For 9 crystals of two elements, the table gives the volume per atom and density as calculated with PBE in VASP 6.6.1. The mean atomic mass follows from the formula and is not a calculated result.

<table>
<tr><th>crystal</th><th>volume per atom (Å³)</th><th>density (g/cm³)</th><th>mean atomic mass (u)</th></tr>
<tr><td>Na4Ca3 (Pm-3m)</td><td>45.51</td><td>1.1</td><td>30.31</td></tr>
<tr><td>OsGe7 (Fm-3m)</td><td>29.47</td><td>4.9</td><td>87.33</td></tr>
<tr><td>NaSc2 (P6/mmm)</td><td>27.00</td><td>2.3</td><td>37.63</td></tr>
<tr><td>Sc3Ge5 (Im-3m)</td><td>19.00</td><td>5.4</td><td>62.25</td></tr>
<tr><td>MoSe3 (Fm-3m)</td><td>17.47</td><td>7.9</td><td>83.22</td></tr>
<tr><td>CuAu (rock salt)</td><td>17.25</td><td>12.5</td><td>130.26</td></tr>
<tr><td>Zn3O (P6_3/mmc)</td><td>14.53</td><td>6.1</td><td>53.03</td></tr>
<tr><td>HfO3 (Fm-3m)</td><td>9.21</td><td>10.2</td><td>56.62</td></tr>
<tr><td>PdB3 (P6mm)</td><td>9.19</td><td>6.3</td><td>34.71</td></tr>
</table>

As a tendency, a smaller volume per atom is found together with a higher density. One exception is CuAu, whose density (12.5 g/cm³) is higher than that of PdB3 (6.3 g/cm³) while its volume per atom (17.25 Å³) is larger than that of PdB3 (9.19 Å³).

Although the atoms of CuAu take up more room than those of PdB3, they are heavier on average (130.26 u against 34.71 u), which makes CuAu the denser of the two. MoSe3 is a further exception: its density is higher than that of Zn3O (7.9 g/cm³ vs. 6.1 g/cm³), yet its volume per atom is larger than that of Zn3O (17.47 Å³ vs. 14.53 Å³). Since density is mean atomic mass over volume per atom, the heavier atoms of MoSe3 (83.22 u, compared with 53.03 u for Zn3O) outweigh its larger volume per atom and make it denser. Among these crystals, CuAu has the highest density, at 12.5 g/cm³, and Na4Ca3 the lowest density, at 1.1 g/cm³.